Band gaps of crystals of space group P-43m

The following table gives calculated band gaps for 16 crystals of space group P-43m. The calculations used GLLB-SC and were carried out in GPAW. Before these calculations, all structures had been relaxed with PBE. The mean atomic mass is listed for reference only. It is taken from the formula and was not calculated.

| crystal | band gap (eV) | mean atomic mass (u) |
|---|---|---|
| Zr3TiO8 | 5.712 | 37.5 |
| Hf3TiO8 | 5.643 | 59.3 |
| TaCu3S4 | 3.191 | 62.5 |
| MgZn3O4 | 3.165 | 35.6 |
| Mg3CdTe4 | 3.122 | 87.0 |
| Mg3ZnTe4 | 3.108 | 81.1 |
| TaCu3Se4 | 2.648 | 85.9 |
| Ga4AsP3 | 2.064 | 55.8 |
| Al3BP4 | 1.767 | 27.0 |
| NbTl6AsSe8 | 1.730 | 126.6 |
| Cd4Se3S | 1.489 | 89.8 |
| B4SbP3 | 1.373 | 32.2 |
| B4Sb3P | 1.232 | 54.9 |
| B4Sb3As | 1.199 | 60.4 |
| Si7Ge | 0.754 | 33.7 |
| Si3Ge5 | 0.487 | 55.9 |

The largest band gap in the table belongs to Zr3TiO8, and the smallest band gap belongs to Si3Ge5. In this table, band gap and mean atomic mass show no clear relation to each other. Splitting the table by whether the crystals contain oxygen gives a mean band gap of 4.840 eV for those 3 crystals and 1.859 eV for the rest.